For 13 crystals that contain carbon we calculated the formation energy and mean nearest-neighbour distance with r2SCAN, using VASP 6.6.1. The results are collected in the table below.

<table>
<tr><th>crystal</th><th>formation energy (eV/atom)</th><th>mean nearest-neighbour distance (Å)</th></tr>
<tr><td>AlW2C (P6_3/mmc)</td><td>0.01</td><td>2.2892</td></tr>
<tr><td>InC (P6_3/mmc)</td><td>1.29</td><td>2.2270</td></tr>
<tr><td>Hf3Nb3C2N4 (Cm)</td><td>-1.42</td><td>2.2216</td></tr>
<tr><td>Si9C (R3m)</td><td>0.19</td><td>2.2159</td></tr>
<tr><td>Nb2CN (Fd-3m)</td><td>-0.98</td><td>2.2030</td></tr>
<tr><td>Ga5Tl3C6 (Pm)</td><td>0.98</td><td>2.0625</td></tr>
<tr><td>Ge5C3 (P3m1)</td><td>1.10</td><td>1.9995</td></tr>
<tr><td>TiNb3Si2C6 (P3m1)</td><td>-0.15</td><td>1.9885</td></tr>
<tr><td>SiSnC2 (P3m1)</td><td>0.94</td><td>1.9374</td></tr>
<tr><td>Sc3ZrB2C4 (Amm2)</td><td>-0.77</td><td>1.7836</td></tr>
<tr><td>GeC7 (P-43m)</td><td>0.73</td><td>1.6542</td></tr>
<tr><td>ZnPCN (Fdd2)</td><td>0.12</td><td>1.5270</td></tr>
<tr><td>SiGeC4N8 (P-43m)</td><td>-0.04</td><td>1.2760</td></tr>
</table>

Comparing the formation energy column with the mean nearest-neighbour distance column, we find no clear pattern between the two.